**On the density and minimum direct gap of crystals of space group R-3**

The following table holds calculated density and minimum direct gap for 12 crystals of space group R-3. The calculations used r2SCAN and were run in VASP 6.6.1.

```
crystal      density (g/cm³)  minimum direct gap (eV)
LiBiF6                 5.254                      3.4
KAuC2N2                3.590                      2.9
TiZnBr6                4.652                      1.6
La4ZrSi2O12            6.615                      4.4
LiNbO3                 4.434                      4.4
YScB2S6                2.803                      2.4
LaScB2Te6              4.982                      1.4
BaSnF6                 5.286                      6.3
MgCdC2S6               3.049                      1.6
AgPO3                  5.894                      1.6
NaBiO3                 6.495                      1.8
Te                     5.751                      0.9
```

Knowing the density of a crystal here says little about its minimum direct gap. No crystal here exceeds La4ZrSi2O12 in density, and none falls below YScB2S6.

Among the crystals, 4 contain oxygen. Their densities average 5.860 g/cm³, those of the others 4.421 g/cm³. Similar densities, 6.615 g/cm³ and 6.495 g/cm³, go with clearly different minimum direct gaps in La4ZrSi2O12 and NaBiO3: 4.4 eV and 1.8 eV.